Crystals of space group C2/c: mean nearest-neighbour distance, band gap and density

The table below lists the calculated mean nearest-neighbour distance, band gap and density of 9 crystals of space group C2/c. All values were obtained with r2SCAN in VASP.

```
crystal,mean nearest-neighbour distance (Å),band gap (eV),density (g/cm³)
SnO2,1.966,1.77,5.15
Ca2InPd2,2.840,0.00,5.88
GaCuW2O8,1.884,0.87,8.07
Nb2O5,1.859,3.02,5.22
TaW2Mo,2.762,0.00,16.39
Ta2O5,1.896,3.61,8.71
Al4CdO7,1.791,3.77,3.77
V2O5,1.701,1.56,4.24
NiSi,2.338,0.00,6.47
```

Each step down the group in the series V2O5 1.56 eV, Nb2O5 3.02 eV, Ta2O5 3.61 eV brings a higher value of the band gap. There is a general tendency for the band gap to be smaller in crystals whose mean nearest-neighbour distance is larger. An exception is found in Ta2O5 and V2O5. The mean nearest-neighbour distance is 1.896 Å for Ta2O5 and 1.701 Å for V2O5, so Ta2O5 has the larger mean nearest-neighbour distance, while its band gap, 3.61 eV, is larger than that of V2O5, 1.56 eV. Averaged over the 6 crystals that contain oxygen, the band gap is 2.43 eV. For the remaining crystals the average is 0.00 eV.